Mean nearest-neighbour distance and density of crystals of space group Cmcm

The rows hold 7 crystals of space group Cmcm. Their mean nearest-neighbour distance and density are calculated values, obtained with PBE+D3(BJ) in the unnamed plane-wave code. The mean atomic masses need no calculation. The formulas fix them.

| crystal | mean nearest-neighbour distance (Å) | mean atomic mass (u) | density (g/cm³) |
|---|---|---|---|
| CuO2 | 1.8805 | 31.85 | 5.47 |
| AuO2 | 1.9802 | 76.32 | 8.97 |
| AgO2 | 2.0292 | 46.62 | 6.44 |
| K2AuF5 | 2.1525 | 46.27 | 3.37 |
| VBiSe4 | 2.3570 | 95.97 | 5.62 |
| NbW3S8 | 2.4119 | 75.08 | 7.07 |
| NbCl5 | 2.4776 | 45.03 | 2.89 |

Sort the rows by mean atomic mass, and the density mostly rises along with it. VBiSe4 and NbW3S8 go against this. VBiSe4 has the higher mean atomic mass (95.97 u against 75.08 u) but the lower density (5.62 g/cm³ against 7.07 g/cm³). VBiSe4 has heavier atoms than NbW3S8 and is still less dense. The larger volume per atom of VBiSe4 accounts for this: 28.360 Å³ against 17.633 Å³. The 3 crystals that contain oxygen have a mean density of 6.96 g/cm³. The others average 4.74 g/cm³. At the top for density stands AuO2, with 8.97 g/cm³. At the bottom stands NbCl5, with 2.89 g/cm³. The mean atomic mass of AgO2 is 46.62 u, that of K2AuF5 is 46.27 u, nearly the same. The density is 6.44 g/cm³ for AgO2 but 3.37 g/cm³ for K2AuF5.